For 7 point defects in crystals that contain sulfur we calculated the gap between filled and empty levels and maximum atomic spin moment with vdW-DF-cx in SIESTA, and the results are gathered in the table below. Structure relaxation was done separately with PBE+D3(BJ) before the calculations shown here.

```
crystal,crystal structure,defect,gap between filled and empty levels (eV),max. spin moment of an atom (μB)
WMo2S6,Cm,"Mo vacancy (site 1 of 2), cell of 26 atoms",0.000,0.000
MoS2,P6_3/mmc,"Mo interstitial, cell of 25 atoms",0.000,0.028
SiS2,P2_1/c,"B-doped, cell of 36 atoms",0.000,0.270
SnS2,CdI2 type,"Sn vacancy, cell of 26 atoms",0.251,0.437
La4Te3S3,R3m,"Sb-doped, cell of 30 atoms",0.025,0.583
NbS2Cl2,C2/m,"Cl vacancy, cell of 29 atoms",0.441,0.598
VSn4Se5S5,Cm,10% Cl,0.038,1.681
```

Of all the crystals in the table, VSn4Se5S5 with 10% Cl has the largest maximum atomic spin moment at 1.681 μB, while the Mo vacancy in WMo2S6 has the smallest at 0.000 μB. Crystals with a larger gap between filled and empty levels mostly have a larger maximum atomic spin moment as well, although the trend is not strict. One exception to this is the Sn vacancy in SnS2, which has a larger gap between filled and empty levels than Sb-doped La4Te3S3 (0.251 eV against 0.025 eV), yet its maximum atomic spin moment of 0.437 μB is smaller than the 0.583 μB of Sb-doped La4Te3S3.